### Table of formation energy, elastic constant C44, elastic constant C12 and elastic constant C33 for crystals that contain barium

Calculations with MACE-MPA-0 in MACE give the formation energy, elastic constant C44, elastic constant C12 and elastic constant C33 listed below for 16 crystals that contain barium.

```
crystal              formation energy (eV/atom)  C44 (GPa)  C12 (GPa)  C33 (GPa)
BaLi2O2 (I4_1/amd)                        -2.01      26.33         18        126
BaPb5 (P6/mmm)                            -0.22      12.00         39         42
BaMgSe2 (R-3m)                            -1.55      24.99         41         83
Ba6GaN5 (P6_3/mcm)                        -0.45      10.09         45         86
BaMgS2 (R-3m)                             -1.62      28.80         47         94
Ba2La2CuO6 (I4/mmm)                       -2.63      37.66         48        142
BaPbP (P-6m2)                             -0.51      14.59         66         62
Ba3ZrSn2O9 (P-3m1)                        -2.69      84.00         80        245
Ba2TaInO6 (P4/mmm)                        -2.76      72.28         83        215
BaSr2Ta3O9 (P4/mmm)                       -3.01      51.21         98        331
Ba2CaTa3O9 (P4/mmm)                       -2.97      39.83        100        322
BaGeSO2 (P4/mmm)                          -1.54      44.37        108        175
BaSrPt10 (P6/mmm)                         -0.51      66.83        111        312
Ba2ZrHfP4 (P4mm)                          -1.04       9.82        121         65
BaCaGe2O6 (P4/mmm)                        -2.26     130.58        122        245
BaRu2PbO6 (P4/mmm)                        -1.46      70.47        134        232
```

The elastic constant C44 broadly follows the elastic constant C33: where the elastic constant C33 is higher, the elastic constant C44 is mostly higher too. One exception concerns Ba2CaTa3O9 and Ba2TaInO6. The elastic constant C33 is higher for Ba2CaTa3O9 (322 GPa) than for Ba2TaInO6 (215 GPa), while the elastic constant C44 of Ba2CaTa3O9, at 39.83 GPa, is lower than that of Ba2TaInO6, at 72.28 GPa.

Separating the 3 crystals that contain tantalum from the rest gives a mean elastic constant C33 of 289 GPa for the former and 147 GPa for the latter. Of all crystals listed, BaSr2Ta3O9 has the highest elastic constant C33 (331 GPa), while BaPb5 has the lowest (42 GPa).